## Net spin moment per atom and density of states near the Fermi level in films with (111) faces

This table gives calculated values of the net spin moment per atom and density of states near the Fermi level for 9 films with (111) faces. The calculations were carried out with PBEsol in FLEUR MaX-R8.1.

```
crystal	crystal structure	film	net moment per atom (μB)	DOS within 0.2 eV of the Fermi level (states/eV per atom)
GdPt3(111)	–	9 Å, Gd at the surface	1.77	0.9
Fe3Pt(111)	Cu3Au type	6.4 Å	2.21	1.3
GdScPt6(111)	–	9 Å, Sc at the surface	0.88	1.0
CoCu(111)	–	8 Å, Co at the surface	0.80	1.1
CoPt3(111)	–	11 Å, Co at the surface	0.71	1.5
GdZrPt6(111)	–	9 Å, Zr at the surface	0.88	0.9
Fe2Au(111)	–	7 Å, Fe at the surface	2.02	1.5
VNi2Si3(111)	–	12 Å, V at the surface	0.25	0.6
Ni2Pd3(111)	–	11 Å, Ni at the surface	0.52	1.9
```

In this set, Fe3Pt(111) stands at the top in net spin moment per atom, with 2.21 μB, and VNi2Si3(111) at the bottom, with 0.25 μB. The density of states near the Fermi level does not follow the net spin moment per atom in any evident way here.